For 8 films with (100) faces we list here the mean nearest-neighbour distance, work function and density of states near the Fermi level, which were obtained from calculations with PBEsol, carried out in VASP 6.6.1.

```
crystal	crystal structure	film	mean nearest-neighbour distance (Å)	work function (eV)	DOS within 0.2 eV of the Fermi level (states/eV per atom)
Hf4CdPt(100)	C2/m	22.6 Å	2.87	4.147	1.0
La2Bi(100)	I4/mmm	9.3 Å	3.27	2.930	1.4
TiMoSi3Ge(100)	C2	4.1 Å	2.52	4.672	0.5
CoNi2(100)	C2/m	12.0 Å	2.42	5.199	1.4
KNi2Sb2P2(100)	Immm	6.3 Å	2.39	3.927	0.6
BaMgSi(100)	P4/nmm	6.9 Å	2.91	3.206	0.5
NiSi(100)	Pnma	7.6 Å	2.26	4.860	0.6
CoNiSi4(100)	P4/nmm	3.8 Å	2.28	4.710	0.5
```

Comparing the work function with the mean nearest-neighbour distance, one finds that a larger work function goes with a smaller mean nearest-neighbour distance in most of the table. The tendency does not hold everywhere. Compared with KNi2Sb2P2(100), TiMoSi3Ge(100) has the larger work function (4.672 eV against 3.927 eV) but a mean nearest-neighbour distance that is larger, 2.52 Å against 2.39 Å. The largest work function in the table belongs to CoNi2(100) and the smallest to La2Bi(100), the two values being 5.199 eV and 2.930 eV.